Calculated with MACE-MPA-0 in MACE, the outward shift of the neighbours, maximum shift of a host atom and defect formation energy of 9 magnesium vacancies in crystals that contain oxygen are collected in the table below.

```
crystal      crystal structure                                      defect  mean outward shift of neighbours (Å)  max. shift of a host atom (Å)  defect formation energy (eV)
Mg3Zn5O8                    Pm  Mg vacancy (site 3 of 3), cell of 31 atoms                                   0.2                           0.44                         6.732
MgSn2O4                   Imma                Mg vacancy, cell of 27 atoms                                   0.3                           0.37                         3.339
Mg6ZnCdO8               P4/mmm  Mg vacancy (site 3 of 3), cell of 31 atoms                                   0.2                           0.25                         5.539
Mg2ZnHgO4               P4/mmm                Mg vacancy, cell of 31 atoms                                   0.2                           0.23                         3.468
Mg2TiSiO6                   R3  Mg vacancy (site 2 of 2), cell of 39 atoms                                   0.1                           0.20                         7.269
Mg2Ti3O8                P6_3mc  Mg vacancy (4-fold site), cell of 25 atoms                                   0.2                           0.18                         7.593
Mg2SiO4                 spinel                Mg vacancy, cell of 27 atoms                                   0.1                           0.13                         7.334
Mg2GeO4                  P-3m1  Mg vacancy (site 2 of 2), cell of 27 atoms                                   0.1                           0.09                         9.412
Mg2BiSb3O12               Cmm2  Mg vacancy (site 1 of 2), cell of 35 atoms                                   0.0                           0.08                         9.180
```

In general, a larger maximum shift of a host atom goes with a lower defect formation energy in this table. With a maximum shift of a host atom of 0.44 Å, the Mg vacancy in Mg3Zn5O8 exceeds the Mg vacancy in Mg2ZnHgO4 (0.23 Å) in this respect, yet the defect formation energy of the Mg vacancy in Mg3Zn5O8, 6.732 eV, is higher than that of the Mg vacancy in Mg2ZnHgO4, 3.468 eV.